The table below lists the densities of states near the Fermi level of 7 crystals that contain tin, calculated with r2SCAN+SOC in the unnamed code. The structures were not relaxed in these runs. They had been relaxed earlier with r2SCAN. No calculation was needed for the mean atomic mass, which followed from the formula.

| crystal | structure | DOS within 0.2 eV of the Fermi level (states/eV per atom) | mean atomic mass (u) |
|---|---|---|---|
| Cd3SnTe2S2 | P4/mmm | 0.14 | 96.9 |
| InAuPd2Sn | P3m1 | 0.38 | 128.7 |
| GeSn | Imm2 | 0.07 | 95.7 |
| ZrHfSn | P-62m | 0.48 | 129.5 |
| AgAuPd2Sn | P3m1 | 0.40 | 127.3 |
| Ge3Sn | P3m1 | 0.04 | 84.1 |
| In2Au2SnSb | R3m | 0.31 | 144.0 |

The density of states near the Fermi level was highest for ZrHfSn (0.48 states/eV per atom) and lowest for Ge3Sn (0.04 states/eV per atom). As a rule, where the density of states near the Fermi level was higher, the mean atomic mass was higher too. AgAuPd2Sn and In2Au2SnSb went against this trend. AgAuPd2Sn had the higher density of states near the Fermi level of the two (0.40 states/eV per atom against 0.31 states/eV per atom), yet its mean atomic mass was lower: 127.3 u against 144.0 u. Averaged over the 3 crystals that contain gold, the density of states near the Fermi level was 0.36 states/eV per atom. For the rest it was 0.18 states/eV per atom.